**Calculated elastic constant C44, shear modulus and transverse speed of sound of crystals that contain tellurium**

For 10 crystals that contain tellurium, the elastic constant C44, shear modulus and transverse speed of sound were calculated with MACE-MPA-0+D3(BJ) in MACE. The results are given in the following table.

```
crystal,C44 (GPa),shear modulus (GPa),transverse speed of sound (km/s)
ZnHg2Te2S (P3m1),8.97,8,1.102
Cs2TeI6 (Fm-3m),8.19,6,1.132
ZnHg4Te5 (I-4m2),20.69,14,1.363
ZnHgTeSe (R3m),11.94,14,1.435
BiAsTe2 (P3m1),19.53,16,1.459
CdCu2GeTe4 (I-4),20.12,14,1.519
Zn2Cd2Te3Se (R3m),12.00,15,1.617
Cu2HgSiTe4 (I-42m),25.28,19,1.701
Zn2Be3Cd2Te7 (R3m),14.28,20,1.879
Li2TiTeO6 (R3),106.78,95,4.482
```

A tendency is apparent: where the shear modulus is higher, the transverse speed of sound is usually higher as well. The tendency is not followed by ZnHg2Te2S and Cs2TeI6. Here ZnHg2Te2S has the higher shear modulus, 8 GPa compared with 6 GPa, while its transverse speed of sound of 1.102 km/s is lower than the value of 1.132 km/s for Cs2TeI6. At 95 GPa, the shear modulus of Li2TiTeO6 is the highest in this set. That of Cs2TeI6, at 6 GPa, is the lowest. These results do not indicate whether each crystal can actually be made, and some of the crystals exist only on paper.